# Distance to the site's neighbours and change in volume per atom calculated for point defects in crystals that contain selenium

The table below gives the distance to the site's neighbours and change in volume per atom of 14 point defects in crystals that contain selenium. All values were obtained from PBEsol calculations carried out in VASP 6.6.1.

```
crystal,crystal structure,defect,mean distance to neighbours (Å),change in volume (%)
Hg2TeSe,P3m1,"Au-doped, cell of 36 atoms",2.612,-1.193
Sn2Pb3Se4S,Cm,11.1% In,2.939,-1.036
TeSe5,P1,20% Sb,2.824,-0.679
ZnSe,wurtzite,"8.33% Cu, +2% biaxial strain in the (0001) plane",2.410,-0.631
Mg3Zn3Se4S2,P-4m2,8.33% Fe,2.373,-0.131
CdPb3Te2Se2,R3m,12.5% Sb,3.086,0.329
InCuSe2,P3m1,"25% Cd, +1% biaxial strain in the (0001) plane",2.647,0.379
Bi2SeO2,I4/mmm,25% Pb,2.402,0.600
Cd6Te2SeS3,P3m1,"In-doped, cell of 36 atoms",2.657,0.837
Mg2Zn2Se3S,P3m1,12.5% Al,2.452,1.155
ZnHgSeS,Pmm2,"12.5% Cl, +3% biaxial strain in the (001) plane",2.774,1.334
Cd6SeS5,Cm,20% As,2.617,1.642
Mg2SeS,R3m,"In-doped, cell of 28 atoms",2.702,1.953
TiWBSe,P-6m2,"I-doped, cell of 32 atoms",2.868,1.971
```

Of the crystals considered, I-doped TiWBSe has the largest change in volume per atom, at 1.971 %, whereas Au-doped Hg2TeSe, at −1.193 %, has the smallest. No clear relationship between the change in volume per atom and the distance to the site's neighbours is apparent in this table.